### Crystals that contain tellurium: lattice thermal conductivity at 300 K and minimum optical phonon frequency

Below are 9 crystals that contain tellurium. The lattice thermal conductivity at 300 K and minimum optical phonon frequency shown for them are rev-vdW-DF2 results from VASP.

| crystal | structure | lattice thermal conductivity at 300 K (W/(m K)) | min. optical phonon at Γ (cm⁻¹) |
|---|---|---|---|
| BTe | P-3m1 | 41.3 | 91 |
| WTeS | R3m | 28.2 | 151 |
| BeTe | P-3m1 | 17.9 | 38 |
| BeTe | R-3m | 17.1 | 38 |
| MgTe | R-3m | 5.4 | 60 |
| ZnTe | R-3m | 3.7 | 25 |
| LaTeCl | P6_3mc | 2.8 | 44 |
| BiTeCl | P6_3mc | 2.3 | 20 |
| SbTeCl | P6_3mc | 2.2 | 23 |

WTeS has the highest minimum optical phonon frequency here, 151 cm⁻¹. BiTeCl has the lowest, 20 cm⁻¹. Now compare the lattice thermal conductivity at 300 K with the minimum optical phonon frequency. Crystals whose lattice thermal conductivity at 300 K is higher mostly have a higher minimum optical phonon frequency too. This is a tendency, not a strict rule. BeTe (P-3m1) and MgTe break the pattern. The lattice thermal conductivity at 300 K of BeTe (P-3m1) is higher: 17.9 W/(m K) against 5.4 W/(m K). But its minimum optical phonon frequency is lower: 38 cm⁻¹ against 60 cm⁻¹. Take the 3 crystals that contain chlorine as one group. Their minimum optical phonon frequency averages 29 cm⁻¹. Everything else averages 67 cm⁻¹.